Density of states near the Fermi level and maximum atomic spin moment in point defects in crystals that contain manganese

For 6 point defects in crystals that contain manganese, the density of states near the Fermi level and maximum atomic spin moment given below were calculated with LDA, using FLEUR. The structures used here had been relaxed previously with a separate method, PBE.

| crystal | crystal structure | defect | DOS within 0.4 eV of the Fermi level (states/eV per atom) | max. spin moment of an atom (μB) |
|---|---|---|---|---|
| MnNi2Sb | Heusler | 25% Li | 0.526 | 3.562 |
| Mn3Co3Pt2 | P4mm | 25% Au | 1.389 | 3.234 |
| MnNiGe | P6_3/mmc | 25% Al, −2% biaxial strain in the (0001) plane | 0.752 | 2.642 |
| LaMnSi | P4/nmm | 25% In | 1.084 | 1.807 |
| Mn2AlInGe2 | P4mm | 25% Si | 0.646 | 1.723 |
| V2MnFe | P4/mmm | 25% Cr | 0.808 | 0.000 |

In this table the maximum atomic spin moment and the density of states near the Fermi level show no clear relation. Mn3Co3Pt2 with 25% Au has the highest density of states near the Fermi level in the table, 1.389 states/eV per atom. The lowest value, 0.526 states/eV per atom, belongs to MnNi2Sb with 25% Li.